This table collects calculated density, mean nearest-neighbour distance and minimum direct gap for 8 crystals that contain phosphorus. The calculations were carried out in CP2K 2026.2 with revPBE+D3(BJ). It should be said that the mean atomic mass is taken from the formula and is not an output of the calculations.

| crystal | structure | mean atomic mass (u) | density (g/cm³) | mean nearest-neighbour distance (Å) | minimum direct gap (eV) |
|---|---|---|---|---|---|
| BP | wurtzite | 20.89 | 3.1 | 1.927 | 2.8 |
| GaB3PN3 | Pmm2 | 21.89 | 3.2 | 1.553 | 1.5 |
| GaAlP2 | R3m | 39.66 | 3.3 | 2.340 | 2.1 |
| Al2GaAs2P | Imm2 | 50.75 | 3.9 | 2.374 | 1.9 |
| Ga4InP5 | I-4m2 | 54.86 | 4.4 | 2.371 | 1.5 |
| GaInP2 | P-4m2 | 61.62 | 4.5 | 2.412 | 1.1 |
| Ag5PS4I2 | Amm2 | 79.36 | 5.7 | 2.377 | 1.4 |
| SrHgPBr | Pmm2 | 99.77 | 5.8 | 2.770 | 1.1 |

The data suggest that the minimum direct gap tends to decrease as the mean atomic mass increases, even if not every crystal follows this. Al2GaAs2P and GaB3PN3 are a case where the tendency fails, since Al2GaAs2P has the higher mean atomic mass (50.75 u compared with 21.89 u) but a minimum direct gap that is larger (1.9 eV compared with 1.5 eV). These results do not show whether all of the crystals can be made in practice, and some of them have only been proposed on paper.